Band gap, formation energy and density calculated for crystals that contain iodine

The table below gives the band gap, formation energy and density for 17 crystals that contain iodine. All values were obtained from LDA calculations carried out in the unnamed plane-wave code.

```
crystal             band gap (eV)  formation energy (eV/atom)  density (g/cm³)
LaYI2O2 (Imma)                3.4                      -3.137              6.0
La2I3F3 (Amm2)                1.9                      -2.964              5.4
Ba4ICl7 (Pm)                  3.9                      -2.743              4.5
Sr4ICl7 (Pm)                  4.0                      -2.662              4.0
Ba2I2O (Ibam)                 2.6                      -2.569              5.5
Ba4I5Cl3 (Pm)                 3.3                      -2.429              5.1
La2I3Cl3 (Amm2)               1.7                      -2.263              5.4
Cs2TiI2BrCl3 (Cm)             0.6                      -1.838              4.4
Cs2ZrI5Br (I4mm)              1.5                      -1.685              5.1
Cs2TiI4BrCl (Cm)              0.5                      -1.651              4.9
Cs2Pb2I3Cl3 (Pmmm)            1.2                      -1.454              4.9
Cs2SnI5Br (I4mm)              0.0                      -1.321              5.2
Zr2HfWI12 (R-3m)              0.0                      -0.755              5.0
Hg4ICl7 (Pm)                  0.6                      -0.681              6.3
Al2IN (P-6m2)                 0.0                      -0.465              4.1
Hg2AsI (R3m)                  0.0                      -0.168              7.9
Ga2IN (P-6m2)                 0.0                      -0.151              5.7
```

In general, the formation energy decreases as the band gap increases, so that a larger band gap mostly goes with a lower formation energy. Comparing Sr4ICl7 and LaYI2O2 shows a deviation from this behaviour, since Sr4ICl7 combines a larger band gap (4.0 eV against 3.4 eV) with a formation energy that is higher (-2.662 eV/atom against -3.137 eV/atom).

The 3 crystals that contain lanthanum have a mean formation energy of -2.788 eV/atom, compared with -1.469 eV/atom for the remaining crystals. With a formation energy of -0.151 eV/atom, Ga2IN stands at the upper end of the range, while LaYI2O2, at -3.137 eV/atom, marks the lower end.